The density of states at the Fermi level and mean nearest-neighbour distance of crystals of three elements

For 9 crystals of three elements we have calculated the density of states at the Fermi level and mean nearest-neighbour distance with LDA, using the unnamed code, and the results are collected in the following table.

| crystal | DOS at the Fermi level (states/eV per atom) | mean nearest-neighbour distance (Å) |
|---|---|---|
| TaSiGe (I4mm) | 0.3 | 2.69 |
| AuPdSb (P4/nmm) | 0.5 | 2.68 |
| Hg6As3P (R-3m) | 0.5 | 2.65 |
| GaAuSb (P4/nmm) | 0.5 | 2.63 |
| TiMoN2 (P4/mmm) | 0.5 | 2.11 |
| NiPdSi (half-Heusler) | 0.6 | 2.37 |
| HfWO4 (Cmmm) | 0.7 | 2.01 |
| Ta2SeO3 (P3m1) | 1.3 | 2.15 |
| CoNiSi (half-Heusler) | 1.4 | 2.27 |

The mean nearest-neighbour distance tends to run against the density of states at the Fermi level. Crystals whose density of states at the Fermi level is higher mostly show a smaller mean nearest-neighbour distance, though not in every case. One departure from the rule is found in NiPdSi, whose density of states at the Fermi level of 0.6 states/eV per atom is higher than the 0.5 states/eV per atom of TiMoN2, while its mean nearest-neighbour distance of 2.37 Å is larger than the 2.11 Å of TiMoN2. CoNiSi and HfWO4 also do not follow the tendency. With 1.4 states/eV per atom, the density of states at the Fermi level of CoNiSi is higher than the 0.7 states/eV per atom of HfWO4, while the mean nearest-neighbour distance of CoNiSi, 2.27 Å, is larger than that of HfWO4, 2.01 Å. The highest density of states at the Fermi level in the table belongs to CoNiSi (1.4 states/eV per atom), the lowest to TaSiGe (0.3 states/eV per atom).